For 6 crystals of two elements, maximum zone-centre phonon frequency without LO shift and volume per atom were calculated with HSE06 using the unnamed code. The results are given below.

| crystal | structure | max. phonon at Γ, no LO shift (cm⁻¹) | volume per atom (Å³) |
|---|---|---|---|
| MgO2 | Pa-3 | 982 | 9.4 |
| WSi2 | Fddd | 420 | 13.3 |
| MoAs | P6_3/mmc | 328 | 15.8 |
| IrSe2 | rutile | 289 | 20.3 |
| CoMo | Pmma | 264 | 12.4 |
| In2Se3 | I4_1md | 245 | 34.9 |

On the whole, maximum zone-centre phonon frequency without LO shift decreases as volume per atom increases. Entries with a larger volume per atom mostly show a lower maximum zone-centre phonon frequency without LO shift. MoAs and CoMo deviate from this tendency. MoAs has the larger volume per atom of the two (15.8 Å³ against 12.4 Å³), yet its maximum zone-centre phonon frequency without LO shift is higher than that of CoMo (328 cm⁻¹ against 264 cm⁻¹). Volume per atom ranges from 9.4 Å³ for MgO2 to 34.9 Å³ for In2Se3.